### Crystals that contain iodine compared by density of states near the Fermi level, formation energy, net spin moment per atom and volume per atom

Each row of the table is one of 6 crystals that contain iodine, and the columns give the density of states near the Fermi level, formation energy, net spin moment per atom and volume per atom. These values were obtained by calculation with PBEsol in VASP 6.6.1.

| crystal | DOS within 0.2 eV of the Fermi level (states/eV per atom) | formation energy (eV/atom) | net moment per atom (μB) | volume per atom (Å³) |
|---|---|---|---|---|
| CrFeI4 (Cmmm) | 0.770 | -0.32 | 0.0 | 29.142 |
| KTiPI (R3m) | 0.562 | -0.80 | 0.2 | 25.908 |
| FeBiI (Pmn2_1) | 0.727 | 0.08 | 0.5 | 23.696 |
| Mn2PI (P3m1) | 0.858 | 0.19 | 1.9 | 22.731 |
| MnNiSbI (P3m1) | 0.539 | 0.04 | 0.8 | 20.142 |
| Mn3Sn2IN (R3m) | 0.551 | 0.05 | 0.7 | 16.064 |

- Of all the crystals listed, Mn2PI has the largest net spin moment per atom and CrFeI4 the smallest net spin moment per atom, with 1.9 μB and 0.0 μB.
- As a rough rule, crystals with a larger volume per atom tend to have a smaller net spin moment per atom.
- Mn2PI and Mn3Sn2IN run against this tendency. Mn2PI has the larger volume per atom of the two (22.731 Å³ and 16.064 Å³), while its net spin moment per atom is larger (1.9 μB and 0.7 μB).